# Calculated band gap and formation energy of crystals that contain magnesium

The table below lists the band gap and formation energy of 12 crystals that contain magnesium, calculated with PBEsol in Quantum ESPRESSO.

| crystal | structure | band gap (eV) | formation energy (eV/atom) |
|---|---|---|---|
| CaMg2CdI2N2 | Cmm2 | 1.07 | -0.68 |
| MgTiN2 | P6_3/mmc | 0.00 | -1.30 |
| MgTiO3 | R3c | 3.47 | -3.04 |
| Ca2MgO3 | Immm | 4.11 | -2.89 |
| MgSnAs2 | R3m | 0.00 | -0.22 |
| Mg5Hg | P2/m | 0.00 | -0.10 |
| MgZnAl4Se8 | F-43m | 1.59 | -0.87 |
| MgCd4Te5 | I-4m2 | 0.92 | -0.46 |
| MgHfN2 | I4_1/amd | 0.78 | -1.62 |
| Mg3Sb2As4 | P-43m | 0.00 | -0.10 |
| Li2MgMnPd4 | R-3m | 0.00 | -0.44 |
| MgCu2GeSe2S2 | C2 | 0.43 | -0.55 |

Crystals with a larger band gap generally have a lower formation energy. Compared with MgTiN2, MgCd4Te5 has a larger band gap (0.92 eV versus 0.00 eV) but a higher formation energy (-0.46 eV/atom versus -1.30 eV/atom), contrary to the general pattern. Calculations of this kind do not show whether all of these crystals can be made, and some of them exist only on paper.